VASP was used to calculate the lattice parameter c and band gap of 8 crystals of space group R3 that contain oxygen with SCAN, and the results were entered in the table. Unlike the other columns, the mean atomic mass was derived from the formula rather than calculated.

| crystal | c (Å) | mean atomic mass (u) | band gap (eV) |
|---|---|---|---|
| Sc2AlInO6 | 13.8406 | 33 | 4.54 |
| YScAlInO6 | 14.1298 | 37 | 4.45 |
| Li2TaNbO6 | 14.1874 | 38 | 4.41 |
| Y2AlInO6 | 14.3496 | 42 | 4.10 |
| Sc3BiO6 | 14.4212 | 44 | 3.30 |
| KLiTaNbO6 | 13.9896 | 42 | 3.25 |
| YAlIn2O6 | 14.3421 | 44 | 2.94 |
| Na2BiSbO6 | 15.7361 | 47 | 2.07 |

- Na2BiSbO6 showed the largest lattice parameter c in the table (15.7361 Å), while the smallest lattice parameter c, 13.8406 Å, was found for Sc2AlInO6.
- The crystals with the larger lattice parameter c generally also had the higher mean atomic mass.
- An exception was Li2TaNbO6: its lattice parameter c of 14.1874 Å was larger than the 13.9896 Å of KLiTaNbO6, yet its mean atomic mass, 38 u, was lower than that of KLiTaNbO6, 42 u.